**Effective electron mass and elastic constant C13 of crystals that contain oxygen**

For 8 crystals that contain oxygen we calculated the effective electron mass and elastic constant C13 with PBE in VASP 6.6.1, and the table collects those values.

| crystal | structure | electron mass (mₑ) | C13 (GPa) |
|---|---|---|---|
| Ba2ZrTiO6 | P4mm | 0.653 | 78.7 |
| CO2 | P4_12_12 | 1.015 | 59.0 |
| SiO2 | P4_12_12 | 0.544 | -6.8 |
| LaYO3 | P3m1 | 1.039 | 79.0 |
| ZnSnO3 | R-3 | 0.175 | 81.9 |
| LaY2ScO6 | R3 | 0.922 | 86.6 |
| SnCO4 | I-4 | 0.601 | 33.3 |
| ScInCu2O4 | P-3m1 | 0.477 | 94.7 |

For effective electron mass, the two ends are LaYO3 at 1.039 mₑ and ZnSnO3 at 0.175 mₑ. Knowing the effective electron mass of a crystal in this table doesn't really tell you much about its elastic constant C13.